Formation energy and band gap across a set of crystals that contain tellurium

For 10 crystals that contain tellurium, we calculated the formation energy and band gap with HSE06 in VASP 6.6.1, and the results are listed in the table.

| crystal | formation energy (eV/atom) | band gap (eV) |
|---|---|---|
| SnPb3Te4 (Pm-3m) | -0.414 | 0.413 |
| In2Cu2Te3S (C2) | -0.458 | 1.031 |
| TeO2 (P2_12_12_1) | -1.009 | 4.244 |
| Al5Sb3Te3 (Pmm2) | -0.405 | 1.477 |
| Lu2GeTe (I-42d) | -0.710 | 0.953 |
| Mg5TeSe4 (I4/m) | -1.295 | 2.245 |
| CdPb4Te5 (C2/m) | -0.446 | 0.739 |
| Al2Ag2TeSe3 (C2) | -0.697 | 2.185 |
| MgZnTe2 (Pmc2_1) | -0.809 | 2.520 |
| Li2SiTe3 (Imm2) | -0.612 | 0.867 |

The band gap runs from 0.413 eV for SnPb3Te4 up to 4.244 eV for TeO2. Compare band gap and formation energy and you find that the larger the band gap, the lower the formation energy, in most but not all cases. A counterexample is Al5Sb3Te3, which has a larger band gap than Li2SiTe3 (1.477 eV against 0.867 eV) and still a formation energy that is higher (-0.405 eV/atom against -0.612 eV/atom).